With PBEsol in VASP 6.6.1, the formation energy and band gap were calculated for 9 crystals of space group Pnma that contain tin. The table collects the results. Unlike the other columns, the mean atomic mass was not calculated but taken from the formula.

| crystal | formation energy (eV/atom) | mean atomic mass (u) | band gap (eV) |
|---|---|---|---|
| SnSO4 | −1.4818 | 35.8 | 3.9 |
| Ba2SnO4 | −2.2951 | 65.3 | 2.8 |
| SnSeO4 | −0.9297 | 43.6 | 2.6 |
| SnTeO4 | −0.9556 | 51.7 | 1.5 |
| In2SnO5 | −1.5346 | 53.5 | 1.0 |
| Rh2Sn | −0.3749 | 108.2 | 0.0 |
| AuSn | −0.1970 | 157.8 | 0.0 |
| Ni3Sn2 | −0.3281 | 82.7 | 0.0 |
| SrInSn | −0.5482 | 107.0 | 0.0 |

Across the table, a smaller band gap is mostly found in crystals whose mean atomic mass is higher. Not every pair follows this. Ba2SnO4 has a higher mean atomic mass than SnTeO4, 65.3 u against 51.7 u, yet its band gap is larger: 2.8 eV against 1.5 eV. The band gap decreases steadily down the group: SnSO4 3.9 eV, SnSeO4 2.6 eV, SnTeO4 1.5 eV.